## Table of lattice parameter c, maximum zone-centre phonon frequency without LO shift and minimum optical phonon frequency for crystals of space group C222 that contain nickel

The table lists lattice parameter c, maximum zone-centre phonon frequency without LO shift and minimum optical phonon frequency for 9 crystals of space group C222 that contain nickel, calculated at the SevenNet-l3i5 level with SevenNet 0.13.0.

```
crystal	c (Å)	max. phonon at Γ, no LO shift (cm⁻¹)	min. optical phonon at Γ (cm⁻¹)
NiPdSn8	6.3741	128.74	34.99
NiAuSn8	6.4828	129.86	30.13
NiCuSn8	6.3688	134.43	31.43
CoNiSn8	6.2668	150.63	39.54
In8CdNi	6.6092	153.87	24.23
Al4Ni2Mo3	6.8556	324.15	-95.98
Ta3Al4Ni2	6.8704	326.79	-64.05
Ti3Al4Ni2	6.8925	344.49	-99.23
Hf2CoNi3Si4	5.2929	495.85	48.61
```

As a rule, though not strictly, the lattice parameter c falls as the minimum optical phonon frequency rises in this table. The tendency does not hold for NiPdSn8 and NiCuSn8. With a higher minimum optical phonon frequency (34.99 cm⁻¹ against 31.43 cm⁻¹), NiPdSn8 still has a larger lattice parameter c (6.3741 Å against 6.3688 Å). Among these crystals, the largest lattice parameter c belongs to Ti3Al4Ni2 and the smallest lattice parameter c to Hf2CoNi3Si4. The mean lattice parameter c is 6.8728 Å for the 3 crystals that contain aluminium and 6.2324 Å for all others.

The table reports imaginary phonon frequencies as negative numbers. Any negative entry marks the structure as unstable in its current form.